I ran PBEsol calculations in CP2K 2026.2 for 6 films with (001) faces that contain silicon, and the table gives the resulting density of states near the Fermi level and work function. All structures had been relaxed with PBE first, and the calculations here were done on those.

| crystal | crystal structure | film | DOS within 0.2 eV of the Fermi level (states/eV per atom) | work function (eV) |
|---|---|---|---|---|
| TiSi(001) | Pnma | 5.0 Å | 1.23 | 4.4 |
| CoMoSi(001) | Pnma | 10.4 Å | 0.93 | 4.5 |
| ZrVSi(001) | P4/nmm | 14.5 Å | 0.87 | 3.0 |
| Ta3SiGe5(001) | C2 | 6.8 Å | 0.68 | 4.6 |
| NiSi(001) | P2_13 | 6.8 Å | 0.39 | 4.8 |
| Ni3Si2Ge(001) | – | 8 Å, Ge at the surface | 0.38 | 4.7 |

The density of states near the Fermi level and the work function tended to move in opposite directions: where the density of states near the Fermi level was higher, the work function was mostly smaller. One exception was TiSi(001): its density of states near the Fermi level was higher than that of ZrVSi(001) (1.23 states/eV per atom against 0.87 states/eV per atom), yet its work function was larger (4.4 eV against 3.0 eV). The lowest density of states near the Fermi level belonged to Ni3Si2Ge(001) (0.38 states/eV per atom) and the highest density of states near the Fermi level to TiSi(001) (1.23 states/eV per atom).